The density of states near the Fermi level and Fermi velocity of 15 crystals of three elements are listed in the table below. All values were calculated with LDA in Elk. The geometries used here had been obtained beforehand by relaxation with PBEsol.

| crystal | structure | DOS within 0.2 eV of the Fermi level (states/eV per atom) | mean Fermi velocity (×10⁵ m/s) |
|---|---|---|---|
| ZnCdPt2 | P4/mmm | 0.227 | 10.60 |
| Li2MgIn | Heusler | 0.305 | 10.05 |
| MgAlAg2 | Heusler | 0.213 | 12.86 |
| Al2SbP | R-3m | 0.376 | 8.67 |
| WMoN2 | Pmm2 | 0.514 | 5.41 |
| TiNbN2 | P-6m2 | 0.605 | 2.45 |
| TiNiSb | half-Heusler | 1.233 | 2.29 |
| LiGdAg2 | P4/mmm | 0.851 | 4.03 |
| WMoN2 | P-6m2 | 0.513 | 6.35 |
| Al2NiMo | Heusler | 0.848 | 3.80 |
| ZrMoN2 | P-6m2 | 0.543 | 2.59 |
| HfAlAu2 | Heusler | 0.311 | 7.84 |
| VMoN2 | P-6m2 | 0.384 | 3.80 |
| Li2InAg | F-43m | 0.319 | 10.34 |
| AgIr2W | P4/mmm | 0.791 | 5.26 |

Values of the density of states near the Fermi level range from 0.213 states/eV per atom for MgAlAg2 to 1.233 states/eV per atom for TiNiSb. Crystals with a higher density of states near the Fermi level tend to have a lower Fermi velocity. The tendency does not hold for LiGdAg2 and TiNbN2. With a density of states near the Fermi level of 0.851 states/eV per atom, LiGdAg2 exceeds TiNbN2 (0.605 states/eV per atom), but its Fermi velocity, 4.03 ×10⁵ m/s, is higher than that of TiNbN2, 2.45 ×10⁵ m/s.